The following table gives calculated values of formation energy and mean nearest-neighbour distance for 8 crystals that contain nitrogen. All calculations used PET-OMat-S and were run in UPET.

```
crystal	structure	formation energy (eV/atom)	mean nearest-neighbour distance (Å)
In2SbN	R3m	0.279	2.37
GaAlN2	P2/m	-0.240	1.76
Sr2GaPN4	P4mm	-0.500	2.02
TiWN	Cmmm	-0.726	2.02
Si5GeN8	Pm	-0.974	1.75
ScAlInN3	Cm	-1.021	1.99
Sc2AlInN4	C2	-1.127	2.16
TiNbVN3	P-6m2	-1.260	2.14
```

Reading down the formation energy column, the highest value is that of In2SbN, 0.279 eV/atom, and the lowest value is that of TiNbVN3, −1.260 eV/atom. Within this set, the formation energy does not follow the mean nearest-neighbour distance in any clear way. GaAlN2 and Si5GeN8 have nearly the same mean nearest-neighbour distance, 1.76 Å and 1.75 Å, but clearly different formation energies: −0.240 eV/atom and −0.974 eV/atom.